**Crystals that contain silicon and their calculated volume per atom, refractive index and effective electron mass**

For 6 crystals that contain silicon, the volume per atom, refractive index and effective electron mass were calculated with PBEsol, using Quantum ESPRESSO 7.5, and are collected in the table that follows.

```
crystal	volume per atom (Å³)	long-wavelength refractive index	electron mass (mₑ)
Si3Ge3N8 (C2)	10.44	2.28	0.361
Hf2TiSiO8 (I-4m2)	11.41	2.11	1.696
Si3N4 (P6_3/m)	10.48	2.08	0.496
SnSiO4 (Pmn2_1)	9.94	2.02	0.299
SiGeN2O (Cc)	12.89	1.93	0.426
SiO2 (C222_1)	15.25	1.49	0.552
```

A larger volume per atom is generally accompanied by a larger effective electron mass in this table. The tendency does not hold in every case. Compare SiGeN2O and Hf2TiSiO8: the former has the larger volume per atom (12.89 Å³ against 11.41 Å³), but its effective electron mass is smaller (0.426 mₑ against 1.696 mₑ). The effective electron mass is largest for Hf2TiSiO8, which reaches 1.696 mₑ, and smallest for SnSiO4, which has 0.299 mₑ.